Below you will find 9 films with (11-20) faces. Their surface energy, band gap and electron affinity were calculated with PBE, and VASP was the program used.

| crystal | crystal structure | film | surface energy (J/m²) | band gap (eV) | electron affinity (eV) |
|---|---|---|---|---|---|
| Ga5AsP4(11-20) | R3m | 5.9 Å | 0.7 | 0.477 | 4.848 |
| ZnSiN2(11-20) | R3m | 4.6 Å | 1.3 | 1.017 | 4.527 |
| Zn2Cd2HgS5(11-20) | R3m | 8.1 Å | 0.3 | 1.522 | 4.430 |
| Ga4InAs5(11-20) | R3m | 8.3 Å | 0.5 | 1.032 | 3.917 |
| GaP(11-20) | wurtzite | 11.6 Å | 0.6 | 1.510 | 3.889 |
| Al2CuAgO4(11-20) | P-6m2 | 7.3 Å | 1.2 | 1.016 | 3.620 |
| MgZnO2(11-20) | P-6m2 | 5.3 Å | 1.1 | 1.333 | 3.615 |
| TaGaC2(11-20) | R3m | 6.9 Å | 1.9 | 0.623 | 3.600 |
| MgTe(11-20) | wurtzite | 6.9 Å | 0.3 | 2.643 | 3.128 |

Next, compare band gap and surface energy. In this table, a larger band gap usually goes along with a lower surface energy. Looking closely, ZnSiN2(11-20) and Ga5AsP4(11-20) do not fit the pattern. The band gap is 1.017 eV for ZnSiN2(11-20) and 0.477 eV for Ga5AsP4(11-20), while the surface energy is 1.3 J/m² for ZnSiN2(11-20) and 0.7 J/m² for Ga5AsP4(11-20), so the surface energy of ZnSiN2(11-20) is higher. A quick scan shows that the band gap ranges from 0.477 eV for Ga5AsP4(11-20) up to 2.643 eV for MgTe(11-20).